The table below gives the effective electron mass and band gap of 8 crystals of two elements, which I calculated with revTPSS in VASP. Structural relaxation was done separately, with PBEsol, before these runs. The mean atomic mass needs no calculation. I derived it from the formula of each crystal.

\begin{tabular}{lrrrr}
\hline
crystal & structure & electron mass (mₑ) & band gap (eV) & mean atomic mass (u) \\
\hline
P3N5 & Imm2 & 0.803 & 2.8 & 20.37 \\
Si3N4 & I-43d & 0.601 & 4.1 & 20.04 \\
Rh2O3 & R-3c & 2.769 & 0.8 & 50.76 \\
SiC & wurtzite & 0.346 & 2.1 & 20.05 \\
In5Cl9 & R-3c & 0.553 & 2.8 & 63.80 \\
Si7Ge & R3m & 0.260 & 0.5 & 33.65 \\
ZnS & P3m1 & 0.181 & 2.4 & 48.72 \\
Ge3N4 & I-43d & 0.201 & 2.0 & 39.13 \\
\hline
\end{tabular}

Of all entries, Rh2O3 shows the largest effective electron mass (2.769 mₑ) and ZnS the smallest (0.181 mₑ). In this set, knowing the band gap of a crystal tells little about its effective electron mass.